Formation energy, volume per atom and minimum direct gap of crystals of two elements

Each of the 7 crystals of two elements below appears with its formation energy, volume per atom and minimum direct gap. The values come from calculations with MS-B86bl in VASP 6.6.1.

```
crystal,formation energy (eV/atom),volume per atom (Å³),minimum direct gap (eV)
BaBr2 (fluorite),-2.3150,40.33,5.41
CaBr2 (fluorite),-1.9875,31.83,4.60
GaP (zinc blende),-0.4059,20.51,2.15
SrS3 (Aea2),-1.0182,26.82,1.67
GaP (wurtzite),-0.3979,20.70,1.65
CdBr2 (fluorite),-0.4946,28.99,1.55
SiGe (P3m1),0.0337,21.45,1.08
```

A larger volume per atom usually goes with a lower formation energy, although the trend is not strict. One exception involves SiGe and GaP (zinc blende). Although SiGe has the larger volume per atom, with 21.45 Å³ against 20.51 Å³, its formation energy of 0.0337 eV/atom is higher than that of GaP (zinc blende), −0.4059 eV/atom. Of all entries, BaBr2 shows the largest volume per atom (40.33 Å³), while GaP (zinc blende) shows the smallest (20.51 Å³).